## Computed density, volume per atom, band gap and Fermi velocity for crystals that contain gallium

The table below lists the density, volume per atom, band gap and Fermi velocity of 9 crystals that contain gallium. I calculated all values with PBE+D3(BJ) in Quantum ESPRESSO 7.5.

| crystal | structure | density (g/cm³) | volume per atom (Å³) | band gap (eV) | mean Fermi velocity (×10⁵ m/s) |
|---|---|---|---|---|---|
| AlGa | R-3m | 4.85 | 16.55 | 0.00 | 14.13 |
| GaSe | rock salt | 6.10 | 20.23 | 0.00 | 10.02 |
| CaGa2 | P6/mmm | 4.71 | 21.11 | 0.00 | 7.67 |
| GaSbAs2 | P3m1 | 5.09 | 27.82 | 0.00 | 5.57 |
| GaAgTeSe | R3m | 6.44 | 24.77 | 0.00 | 4.65 |
| GaHgO2 | P4mm | 8.47 | 14.81 | 0.00 | 4.19 |
| GaAuSeS | Cm | 7.35 | 21.34 | 0.00 | 2.94 |
| GaInO2 | P4mm | 5.89 | 15.26 | 0.00 | 2.88 |
| GaAuO2 | P4mm | 9.40 | 13.18 | 0.00 | 2.21 |

The density ranges from 4.71 g/cm³ for CaGa2 up to 9.40 g/cm³ for GaAuO2. Crystals with a higher density mostly have a lower Fermi velocity. The tendency does not hold for GaSe and GaSbAs2: although the density of GaSe (6.10 g/cm³) is higher than that of GaSbAs2 (5.09 g/cm³), the Fermi velocity of GaSe (10.02 ×10⁵ m/s) is higher than that of GaSbAs2 (5.57 ×10⁵ m/s). Averaged over the 3 crystals that contain oxygen, the density is 7.92 g/cm³. The remaining crystals average 5.76 g/cm³.